Table: maximum atomic spin moment and substitution energy for point defects in crystals that contain silicon

Below are 6 point defects in crystals that contain silicon with their maximum atomic spin moment and substitution energy, each calculated in the unnamed code using r2SCAN.

```
crystal    crystal structure                      defect  max. spin moment of an atom (μB)  substitution energy (eV)
UOs2Si2               I4/mmm  As-doped, cell of 40 atoms                             2.161                      0.64
WMoSi2Ge2               Amm2  Mn-doped, cell of 36 atoms                             2.017                      0.80
WSi2                  I4/mmm   V-doped, cell of 27 atoms                             1.237                      1.72
SiO2                    C2/c  Yb-doped, cell of 36 atoms                             1.121                      3.36
SiC              zinc blende  Mg-doped, cell of 54 atoms                             0.208                      4.32
MgSiO3                   R-3  In-doped, cell of 40 atoms                             0.091                      6.85
```

The maximum atomic spin moment ranges from 0.091 μB for In-doped MgSiO3 to 2.161 μB for As-doped UOs2Si2. Sorting by maximum atomic spin moment gives exactly the reverse of the order by substitution energy. The defects are neutral. Their energies refer to atoms exchanged with the pure elements.